This table collects 10 crystals of three elements together with their minimum direct gaps. The values come from calculations with PBEsol, run in GPAW. Keep in mind that the structures were first relaxed with PBE+D3(BJ), and only then were the values calculated with another method. The mean atomic mass in the table is not a result of the calculations. It follows directly from the chemical formula.

```json
[
  {"crystal": "W2SeS3", "structure": "P3m1", "mean atomic mass (u)": 90.5, "minimum direct gap (eV)": 1.5},
  {"crystal": "W4SeS7", "structure": "Cm", "mean atomic mass (u)": 86.6, "minimum direct gap (eV)": 1.4},
  {"crystal": "WMoSe4", "structure": "P-3m1", "mean atomic mass (u)": 99.3, "minimum direct gap (eV)": 1.3},
  {"crystal": "Mo2Se3S", "structure": "P3m1", "mean atomic mass (u)": 76.8, "minimum direct gap (eV)": 1.2},
  {"crystal": "Mo4Se3S5", "structure": "Pm", "mean atomic mass (u)": 65.1, "minimum direct gap (eV)": 1.2},
  {"crystal": "Hf2SnSe6", "structure": "P-3m1", "mean atomic mass (u)": 105.5, "minimum direct gap (eV)": 0.9},
  {"crystal": "W2TeSe3", "structure": "Pmn2_1", "mean atomic mass (u)": 122.0, "minimum direct gap (eV)": 0.9},
  {"crystal": "Hf3Se2S4", "structure": "Cm", "mean atomic mass (u)": 91.3, "minimum direct gap (eV)": 0.8},
  {"crystal": "Bi2TeSe2", "structure": "R-3m", "mean atomic mass (u)": 140.7, "minimum direct gap (eV)": 0.5},
  {"crystal": "ZrTiS4", "structure": "P3m1", "mean atomic mass (u)": 44.6, "minimum direct gap (eV)": 0.3}
]
```

The largest minimum direct gap belongs to W2SeS3 (1.5 eV), and the smallest to ZrTiS4 (0.3 eV). The mean atomic mass does not follow the minimum direct gap in any clear way for these crystals. On average, the minimum direct gap is 1.3 eV for the 4 crystals that contain tungsten and 0.8 eV for the remaining ones.